This file covers 6 crystals that contain germanium. Their bulk modulus and band gap are results of calculations with PBEsol in the unnamed code, not measured values. The mean atomic mass is not a calculated result. It follows directly from the chemical formula.

| crystal | structure | mean atomic mass (u) | bulk modulus (GPa) | band gap (eV) |
|---|---|---|---|---|
| GeS2 | P4_2/nmc | 46 | 14 | 1.0 |
| SiGe | P6_3mc | 50 | 81 | 0.3 |
| NiGe | Pnma | 66 | 154 | 0.0 |
| GePd | Pnma | 90 | 145 | 0.0 |
| GeTe | R3m | 100 | 44 | 0.5 |
| GeSb2Te4 | R3m | 118 | 40 | 0.2 |

Crystals with a higher bulk modulus tend to have a smaller band gap, although the relation is not strict. SiGe and GeSb2Te4 run against the tendency: with a bulk modulus of 81 GPa against 40 GPa, SiGe has the higher bulk modulus, whereas its band gap, 0.3 eV against 0.2 eV, is larger. Measured band gaps are usually larger than those obtained with PBEsol.